For 8 crystals of three elements, we calculated the volume per atom and Fermi velocity with PBE, using SIESTA, and collect the results here.

```
crystal            volume per atom (Å³)  mean Fermi velocity (×10⁵ m/s)
Li2LuIn (Heusler)                19.396                             4.1
Nb2CuRu (I4/mmm)                 15.513                             4.3
BaAlAg2 (R-3m)                   27.351                             5.6
Zr2TeN (Pmm2)                    18.704                             2.9
SrAlSi (P-6m2)                   24.988                             5.8
Cu2AgRu (P3m1)                   14.062                             4.2
WMoN2 (Imm2)                     10.305                             5.8
BaInAg2 (R-3m)                   29.493                             5.0
```

Here the volume per atom does not follow the Fermi velocity in any obvious way.